This table covers 14 crystals with the fcc structure. For each crystal it gives the lattice parameter a and density. The values come from calculations with PBE+D4, run in VASP.

```
crystal	a (Å)	density (g/cm³)
Ca	5.51	1.59
Cs	7.69	1.94
Al	3.99	2.83
Sc	4.60	3.07
Y	5.01	4.70
Zn	3.87	7.49
Sb	4.71	7.76
Nb	4.19	8.40
Cu	3.58	9.22
Ni	3.48	9.22
Tc	3.84	11.36
Au	4.11	18.91
W	4.01	18.94
Os	3.83	22.45
```

As a rule, a larger lattice parameter a goes with a lower density in this table. Compare Sb with Al. The lattice parameter a is larger for Sb (4.71 Å against 3.99 Å). The density is higher for Sb (7.76 g/cm³ against 2.83 g/cm³). This runs against the tendency. The largest lattice parameter a belongs to Cs. The smallest lattice parameter a belongs to Ni.